## Maximum shift of a host atom and outward shift of the neighbours of point defects in crystals that contain strontium: calculated values

For 17 point defects in crystals that contain strontium, the maximum shift of a host atom and outward shift of the neighbours were computed with PBEsol in VASP, and the results appear in the table.

| crystal | crystal structure | defect | max. shift of a host atom (Å) | mean outward shift of neighbours (Å) |
|---|---|---|---|---|
| Sr2ScVO6 | I4/m | V-on-Sr antisite, cell of 30 atoms | 0.90 | -0.08 |
| Sr11Al4In3 | Fm-3m | In-on-Sr antisite (6-fold site), cell of 36 atoms | 0.49 | -0.08 |
| SrLaGaO4 | Imm2 | Ga-on-Sr antisite, −1.5% biaxial strain in the (100) plane, cell of 35 atoms | 0.34 | 0.00 |
| Sr2ZrTiO6 | I4/m | Sr vacancy, cell of 29 atoms | 0.30 | 0.07 |
| Sr3VMnO8 | R3m | Sr vacancy (site 1 of 3), cell of 25 atoms | 0.27 | 0.05 |
| SrTiO3 | cubic perovskite | O vacancy, cell of 34 atoms | 0.27 | 0.15 |
| SrSnP | P4/nmm | P vacancy, cell of 23 atoms | 0.26 | -0.17 |
| Sr4Au4Bi2AsP | Imm2 | P-on-Au antisite (next to 2 As and 1 P), cell of 24 atoms | 0.24 | 0.18 |
| Sr5CdO6 | Pmmm | Sr vacancy (site 3 of 3), cell of 23 atoms | 0.21 | 0.20 |
| BaSrTi2O6 | P4mm | O vacancy (site 1 of 4), cell of 29 atoms | 0.17 | 0.14 |
| Sr2TiNbO6 | P4/mmm | O vacancy (next to 2 Ti), cell of 29 atoms | 0.13 | 0.06 |
| Sr2TiTaO6 | P4/mmm | Sr vacancy, cell of 29 atoms | 0.11 | 0.07 |
| Ba2SrP2O8 | R-3m | Sr-on-Ba antisite, cell of 26 atoms | 0.08 | -0.03 |
| SrLuCuS3 | Cmcm | Cu vacancy, cell of 35 atoms | 0.07 | 0.07 |
| SrAl4 | I4/mmm | Sr vacancy, cell of 44 atoms | 0.06 | -0.03 |
| SrCu2Sb2 | P4/nmm | Cu vacancy (4-fold site), cell of 29 atoms | 0.05 | -0.02 |
| SrCaSi | Pnma | Ca-on-Sr antisite, cell of 24 atoms | 0.05 | -0.02 |

At one end of the range was the Sr vacancy in Sr5CdO6, with an outward shift of the neighbours of 0.20 Å. At the other was the P vacancy in SrSnP, with -0.17 Å. The maximum shifts of a host atom did not follow the outward shifts of the neighbours in any evident way. Averaged over the 5 crystals that contain titanium, the outward shift of the neighbours came to 0.10 Å. For the others it was 0.01 Å.